The table lists the elastic constant C12 and shear modulus of 6 crystals of space group Fm-3m, calculated with PBE+D3 in CP2K.

| crystal | C12 (GPa) | shear modulus (GPa) |
|---|---|---|
| Cs2AgSbBr6 | 17.5 | 11.5 |
| Cs2CaZnBr6 | 19.9 | 13.8 |
| Li3Zn | 20.2 | 9.1 |
| Li3In | 20.9 | 14.8 |
| Li3Ga | 21.9 | 17.2 |
| Li3Pb | 22.1 | 19.0 |

The shear modulus mostly follows the elastic constant C12. A crystal whose elastic constant C12 is higher usually also has a higher shear modulus. Li3Zn and Cs2AgSbBr6 break the pattern. Li3Zn has the higher elastic constant C12, 20.2 GPa to 17.5 GPa, but its shear modulus is lower, 9.1 GPa to 11.5 GPa. The highest elastic constant C12 in the table belongs to Li3Pb (22.1 GPa), the lowest to Cs2AgSbBr6 (17.5 GPa).